# Computed mean nearest-neighbour distance, formation energy, maximum zone-centre phonon frequency without LO shift and minimum optical phonon frequency for crystals of space group P3m1

Below: mean nearest-neighbour distance, formation energy, maximum zone-centre phonon frequency without LO shift and minimum optical phonon frequency for 13 crystals of space group P3m1, as calculated with PET-OMat-S in UPET.

| crystal | mean nearest-neighbour distance (Å) | formation energy (eV/atom) | max. phonon at Γ, no LO shift (cm⁻¹) | min. optical phonon at Γ (cm⁻¹) |
|---|---|---|---|---|
| NiRhRu2 | 2.58 | 0.0457 | 272.1 | 115 |
| FeNi2Ir3 | 2.53 | 0.0323 | 304.2 | 60 |
| FePd | 2.58 | 0.0068 | 240.0 | -69 |
| GaTlAsP | 2.53 | -0.0268 | 283.0 | 39 |
| TiNb3Co8 | 2.49 | -0.1919 | 357.9 | 52 |
| CaGeP2 | 2.42 | -0.2404 | 406.3 | 50 |
| Al3SbPN | 2.19 | -0.3051 | 683.5 | 68 |
| Li3Cu3AsP | 2.43 | -0.3633 | 473.4 | 20 |
| CuAg2Br2Cl | 2.76 | -0.3861 | 168.7 | -54 |
| TiWC | 2.12 | -0.5028 | 671.8 | 186 |
| MgCd5Se4S2 | 2.62 | -0.7315 | 288.6 | 24 |
| TiWN | 2.10 | -0.8112 | 562.7 | 146 |
| HfTaVN3 | 2.17 | -1.2471 | 529.8 | 95 |

The mean nearest-neighbour distance ranged from 2.10 Å for TiWN up to 2.76 Å for CuAg2Br2Cl. Crystals with a higher maximum zone-centre phonon frequency without LO shift mostly had a smaller mean nearest-neighbour distance. Al3SbPN and TiWN were one exception. Although Al3SbPN had the higher maximum zone-centre phonon frequency without LO shift (683.5 cm⁻¹, against 562.7 cm⁻¹ for TiWN), its mean nearest-neighbour distance of 2.19 Å was larger than the 2.10 Å of TiWN. Imaginary phonon frequencies were entered in the table as negative numbers. Any such entry showed that the structure was not stable in this form.